Results for crystals that contain zirconium: Debye temperature, longitudinal speed of sound and formation energy

I computed the Debye temperature, longitudinal speed of sound and formation energy of 9 crystals that contain zirconium at the PET-MAD-S 1.6 level with UPET, and the table below summarizes the values.

| crystal | elastic Debye temperature (K) | longitudinal speed of sound (km/s) | formation energy (eV/atom) |
|---|---|---|---|
| ZrNb3WC5 (R3m) | 619.1 | 7.41 | −0.60 |
| Zr3HfN4 (P-6m2) | 630.4 | 7.21 | −1.96 |
| Zr2NbCN2 (Imm2) | 635.0 | 7.54 | −1.48 |
| Zr2HfNbN4 (P-6m2) | 634.4 | 7.16 | −1.81 |
| ZrTa4C5 (C2/m) | 501.7 | 5.94 | −0.81 |
| ZrCuN2 (P3m1) | 485.3 | 6.80 | −0.77 |
| ZrPtGe2 (Pmn2_1) | 233.8 | 3.95 | −0.60 |
| ZrNbN2 (P4/mmm) | 516.5 | 6.80 | −1.52 |
| ZrRu3N4 (C2/m) | 487.1 | 6.70 | −0.13 |

Looking at the formation energies and Debye temperatures together, a higher formation energy is mostly accompanied by a lower Debye temperature. This does not hold for ZrNb3WC5 and ZrTa4C5. Although the formation energy of ZrNb3WC5 is higher (−0.60 eV/atom compared with −0.81 eV/atom), its Debye temperature of 619.1 K is higher than the 501.7 K of ZrTa4C5. The comparison of Zr2NbCN2 with Zr3HfN4 gives another exception. The formation energy of Zr2NbCN2, −1.48 eV/atom, is higher than the −1.96 eV/atom of Zr3HfN4, whereas the Debye temperature of Zr2NbCN2, 635.0 K, is higher than the 630.4 K of Zr3HfN4. Separating the 6 crystals that contain nitrogen from the rest gives mean formation energies of −1.28 eV/atom and −0.67 eV/atom, respectively. The formation energy ranges from −1.96 eV/atom for Zr3HfN4 to −0.13 eV/atom for ZrRu3N4. These calculations do not show whether all of these crystals can be made. Some of them exist only on paper.